### Substitution energy, change in volume per atom and maximum gap near the Fermi level for a set of point defects in crystals that contain indium

The table lists the substitution energy, change in volume per atom and maximum gap near the Fermi level of 6 point defects in crystals that contain indium, calculated with rev-vdW-DF2 in VASP 6.6.1.

```
crystal    crystal structure                      defect  substitution energy (eV)  change in volume (%)  max. gap near the Fermi level (eV)
CrInCl2O2               Pmm2   V-doped, cell of 24 atoms                     -0.77                 0.274                                 0.2
MgIn2Se4                R-3m  Ga-doped, cell of 28 atoms                      2.15                 0.488                                 0.3
Ga3InSe4                P3m1  Te-doped, cell of 32 atoms                      0.51                 1.474                                 0.4
InI                     Cmcm   S-doped, cell of 24 atoms                      1.18                -5.025                                 0.8
Ga3InS4                 P3m1  Te-doped, cell of 32 atoms                      1.04                 3.067                                 1.0
InBr                    Cmcm  Cl-doped, cell of 24 atoms                     -0.15                -0.730                                 1.1
```

Of these, Te-doped Ga3InS4 has the largest change in volume per atom (3.067 %) and S-doped InI the smallest change in volume per atom (-5.025 %). No clear link between substitution energy and change in volume per atom appears in these data. Defect energies here are for neutral defects, with atoms exchanged with the pure elements.